# Outward shift of the neighbours and defect formation energy of point defects in crystals that contain silicon

For 9 point defects in crystals that contain silicon, the outward shift of the neighbours and defect formation energy were calculated with PBEsol, using VASP, and the results are collected in the following table.

```
crystal	crystal structure	defect	mean outward shift of neighbours (Å)	defect formation energy (eV)
Pd2Si	I4/mmm	Si-on-Pd antisite, +1.5% biaxial strain in the (001) plane, cell of 24 atoms	0.00	0.795
Si3GeSn2	P3m1	Ge vacancy, cell of 23 atoms	-0.51	2.061
Si	R-3	Si vacancy (site 2 of 2), −1% biaxial strain in the (0001) plane, cell of 31 atoms	0.00	2.285
ZrCuSi2	P4/nmm	Si vacancy (4-fold site), cell of 31 atoms	-0.07	2.520
MoSi2C3	P3m1	Mo vacancy (site 1 of 2), cell of 47 atoms	0.13	3.203
GeSiC2	R3m	C-on-Si antisite, cell of 28 atoms	-0.23	3.848
Si2GeN4	Pm	N vacancy (site 6 of 8), cell of 27 atoms	-0.10	4.471
SiSnC2	P3m1	Sn vacancy (site 3 of 3), cell of 35 atoms	-0.03	5.456
ZrSiC2	P3m1	Zr vacancy (site 2 of 3), cell of 35 atoms	0.07	7.140
```

Knowing the defect formation energy of a crystal in this table does not allow a reliable estimate of its outward shift of the neighbours. For the 4 crystals that contain carbon, the defect formation energy averages 4.912 eV, against 2.426 eV for the other crystals.

The energies listed are for neutral defects, where atoms are exchanged with the pure elements.